Surface energy and mean nearest-neighbour distance for a set of films with (11-20) faces

Below are surface energy and mean nearest-neighbour distance for 12 films with (11-20) faces. These are calculated values, obtained with PET-OMat-S in UPET 0.3.1.

\begin{tabular}{lrrrr}
\hline
crystal & crystal structure & film & surface energy (J/m²) & mean nearest-neighbour distance (Å) \\
\hline
MgPb(11-20) & R-3m & 5.3 Å & 0.4 & 3.122 \\
AuSnBi(11-20) & P3m1 & 8.4 Å & 0.5 & 2.819 \\
Cd2SeS(11-20) & R-3m & 6.0 Å & 0.6 & 2.731 \\
BaTiSe3(11-20) & P3m1 & 9.0 Å & -0.1 & 2.596 \\
CoAg(11-20) & WC type & 5.4 Å & 1.0 & 2.459 \\
Al4InAs2P3(11-20) & R3m & 6.0 Å & 0.8 & 2.394 \\
In3P2N(11-20) & P3m1 & 7.9 Å & 0.5 & 2.343 \\
HfNbN2(11-20) & P-6m2 & 6.1 Å & 2.1 & 2.112 \\
TaNbC2(11-20) & P-6m2 & 3.7 Å & 1.9 & 2.087 \\
ScAlN2(11-20) & R3m & 9.7 Å & 1.4 & 1.923 \\
Ga3AlN4(11-20) & P3m1 & 6.3 Å & 1.8 & 1.874 \\
BN(11-20) & wurtzite & 8.9 Å & 2.3 & 1.511 \\
\hline
\end{tabular}

Crystals with a larger mean nearest-neighbour distance mostly have a lower surface energy. The tendency does not hold for AuSnBi(11-20) and BaTiSe3(11-20). Here AuSnBi(11-20) has the larger mean nearest-neighbour distance, 2.819 Å against 2.596 Å, but a higher surface energy, 0.5 J/m² against -0.1 J/m². CoAg(11-20) and In3P2N(11-20) also break the trend. The mean nearest-neighbour distance is larger for CoAg(11-20): 2.459 Å against 2.343 Å. The surface energy of CoAg(11-20) is nevertheless higher than that of In3P2N(11-20), at 1.0 J/m² against 0.5 J/m².